Table of volume per atom, density and formation energy for crystals that contain cadmium

We calculated the volume per atom, density and formation energy of 7 crystals that contain cadmium. The method was SevenNet-0+D3(BJ), and the program was SevenNet 0.13.0.

| crystal | volume per atom (Å³) | density (g/cm³) | formation energy (eV/atom) |
|---|---|---|---|
| Cd4TeSeS2 (P3m1) | 28.26 | 5.291 | -0.5504 |
| CdCl2 (R-3m) | 25.41 | 3.993 | -1.2498 |
| Mg2Zn3Cd2Se7 (R3m) | 25.26 | 4.801 | -0.7904 |
| Mg2Zn3Cd2S7 (R3m) | 21.82 | 3.773 | -0.9743 |
| Ba4CdO5 (I4/mmm) | 19.98 | 6.163 | -2.3179 |
| MgZn2Cd3O6 (C2) | 14.25 | 5.713 | -1.4461 |
| Mg2Zn3Cd2O7 (R3m) | 13.28 | 5.193 | -1.6723 |

The volume per atom and the formation energy tend to rise together. A larger volume per atom usually comes with a higher formation energy. Compare CdCl2 and Mg2Zn3Cd2Se7: volume per atom 25.41 Å³ and 25.26 Å³, formation energy -1.2498 eV/atom and -0.7904 eV/atom. Here the crystal with the larger volume per atom has the lower formation energy, against the trend. In the series Mg2Zn3Cd2O7 13.28 Å³, Mg2Zn3Cd2S7 21.82 Å³, Mg2Zn3Cd2Se7 25.26 Å³, one element moves down its group. The volume per atom rises at each step.